Computed elastic constant C12, density and elastic constant C44 for crystals that contain niobium

Listed below are 9 crystals that contain niobium together with their elastic constant C12, density and elastic constant C44. These values were obtained from calculations with PET-OMat-S performed in UPET 0.3.1. Values of the mean atomic mass were taken from the chemical formula and did not come from the calculations.

| crystal | C12 (GPa) | mean atomic mass (u) | density (g/cm³) | C44 (GPa) |
|---|---|---|---|---|
| NbCu (NiAs type) | 157 | 78 | 7.784 | 59.16 |
| Nb3P (I-42m) | 172 | 77 | 7.710 | 65.77 |
| Hf2Nb2CrN5 (I4/mmm) | 204 | 66 | 10.061 | 59.31 |
| NbAlCu2 (P4/mmm) | 124 | 62 | 7.284 | 114.29 |
| TiNbInC (P-6m2) | 64 | 67 | 7.109 | 89.64 |
| NbMoSiC (P3m1) | 171 | 57 | 7.164 | 150.56 |
| Mg2NbAlS6 (R3) | 44 | 36 | 2.925 | 10.49 |
| NbInCS (R3m) | 43 | 63 | 5.861 | 29.83 |
| NbGa12 (Im-3) | 54 | 72 | 6.610 | 17.88 |

The highest elastic constant C12 in the table was found for Hf2Nb2CrN5 (204 GPa), the lowest for NbInCS (43 GPa). In most cases, a higher elastic constant C12 was accompanied by a higher density. An exception to this tendency was Nb3P: its elastic constant C12 was higher than that of NbCu (172 GPa against 157 GPa), yet its density was lower (7.710 g/cm³ against 7.784 g/cm³).